The following 11 point defects in crystals that contain oxygen are listed with their maximum atomic spin moment and maximum gap near the Fermi level, as calculated in VASP 6.6.1 with SCAN. The crystal structures were relaxed beforehand with PBEsol.

```json
[
  {"crystal": "HfO2", "crystal structure": "P2_1/c", "defect": "6.25% N", "max. spin moment of an atom (μB)": 0.49, "max. gap near the Fermi level (eV)": 3.137},
  {"crystal": "Sr2TiO4", "crystal structure": "I4/mmm", "defect": "Bi-doped, cell of 35 atoms", "max. spin moment of an atom (μB)": 0.23, "max. gap near the Fermi level (eV)": 1.613},
  {"crystal": "NaLiNb2O6", "crystal structure": "R3", "defect": "Li-on-Nb antisite (site 1 of 2), cell of 40 atoms", "max. spin moment of an atom (μB)": 0.72, "max. gap near the Fermi level (eV)": 1.689},
  {"crystal": "KLaO2", "crystal structure": "R-3m", "defect": "La interstitial, cell of 29 atoms", "max. spin moment of an atom (μB)": 0.26, "max. gap near the Fermi level (eV)": 3.351},
  {"crystal": "SrCaAu4O8", "crystal structure": "I-4", "defect": "6.25% Cl", "max. spin moment of an atom (μB)": 0.26, "max. gap near the Fermi level (eV)": 1.544},
  {"crystal": "Li2H2SeO5", "crystal structure": "P2_1", "defect": "5% N", "max. spin moment of an atom (μB)": 0.60, "max. gap near the Fermi level (eV)": 1.903},
  {"crystal": "HfTiO4", "crystal structure": "Pmc2_1", "defect": "Hf vacancy, cell of 23 atoms", "max. spin moment of an atom (μB)": 0.86, "max. gap near the Fermi level (eV)": 2.227},
  {"crystal": "TiGeO3", "crystal structure": "–", "defect": "Al-doped, sheet, cell of 30 atoms", "max. spin moment of an atom (μB)": 0.16, "max. gap near the Fermi level (eV)": 1.933},
  {"crystal": "Pb2CBr2O3", "crystal structure": "P4/mbm", "defect": "Te-doped, cell of 32 atoms", "max. spin moment of an atom (μB)": 0.42, "max. gap near the Fermi level (eV)": 2.022},
  {"crystal": "LaAlO3", "crystal structure": "R-3c", "defect": "Cd-doped, cell of 40 atoms", "max. spin moment of an atom (μB)": 0.11, "max. gap near the Fermi level (eV)": 4.580},
  {"crystal": "Ba5SrO6", "crystal structure": "C2/m", "defect": "Ba vacancy (site 1 of 3), cell of 23 atoms", "max. spin moment of an atom (μB)": 0.26, "max. gap near the Fermi level (eV)": 2.933}
]
```

Maximum gap near the Fermi level ranges from 1.544 eV for SrCaAu4O8 with 6.25% Cl to 4.580 eV for Cd-doped LaAlO3. For these crystals, maximum atomic spin moment and maximum gap near the Fermi level are not related in any evident way.